The table lists the shear modulus and elastic constant C11 of 17 crystals that contain hafnium, which I calculated with PET-MAD-S 1.6 in UPET.

```
crystal     structure  shear modulus (GPa)  C11 (GPa)
HfTa2NbC4      I4/mmm                  159        605
Hf3CuN4         Pm-3m                  153        538
MgHf3N4         Pm-3m                  174        532
HfNb5N6         P-6m2                  180        492
HfWC2          P4/mmm                  152        478
HfTi2CN2         I4mm                  165        466
Hf4CN2         I4/mmm                  147        440
ZrHfGe2O8         I-4                  100        424
HfWC             P3m1                  111        417
HfTi2Nb2N5       R-3m                  124        386
HfSi5N8           I-4                   93        311
Hf2CuAuSi4      P-4m2                   76        223
YHfCu2Si4        P4mm                   74        190
HfTiH4           R-3m                   27        180
HfZn3Ga3         R-3m                   47        167
Hf2GeSnC2        P3m1                   36        155
HfS2            Fd-3m                   31         77
```

The highest shear modulus I found is that of HfNb5N6 (180 GPa). The lowest shear modulus is that of HfTiH4 (27 GPa). Broadly, the elastic constant C11 rises with the shear modulus across the table, though not in every case. One exception is HfNb5N6: its shear modulus is higher than that of HfTa2NbC4 (180 GPa against 159 GPa), yet its elastic constant C11 is lower (492 GPa against 605 GPa). HfTi2CN2 likewise does not follow the tendency when compared with Hf3CuN4. Its shear modulus is higher (165 GPa versus 153 GPa), but its elastic constant C11 is lower (466 GPa versus 538 GPa). Split by whether they contain nitrogen, the crystals give mean shear moduli of 148 GPa (the 7 that do) and 81 GPa (the rest).

Whether every crystal here can be made is not something these calculations show. Some of them exist only on paper.